Comparison of volume per atom and band gap across crystals of space group Cmm2

Listed below are 7 crystals of space group Cmm2 with their volume per atom and band gap. All values were computed with r2SCAN using GPAW 26.7.0.

\begin{tabular}{lrr}
\hline
crystal & volume per atom (Å³) & band gap (eV) \\
\hline
NbMo & 16.72 & 0.0 \\
Si2GeC & 15.15 & 0.0 \\
VCu3Se2S2 & 20.74 & 1.0 \\
NbCu3Se2S2 & 21.77 & 1.6 \\
TaCu3Se2S2 & 21.88 & 1.9 \\
SiGe7 & 22.50 & 0.2 \\
Zr2TiTa5Si4 & 16.70 & 0.0 \\
\hline
\end{tabular}

Down the group, the band gap rises at every step: VCu3Se2S2 1.0 eV, NbCu3Se2S2 1.6 eV, TaCu3Se2S2 1.9 eV. A larger band gap generally goes with a larger volume per atom. Compare NbCu3Se2S2 and SiGe7. The band gap is larger for NbCu3Se2S2 (1.6 eV) than for SiGe7 (0.2 eV), while the volume per atom is smaller for NbCu3Se2S2 (21.77 Å³) than for SiGe7 (22.50 Å³). Dividing the table by whether the crystals contain sulfur gives 3 crystals with a mean band gap of 1.5 eV and a remainder with a mean of 0.1 eV. Whether each of these crystals can be synthesised is not established by such calculations. Some of them exist only on paper.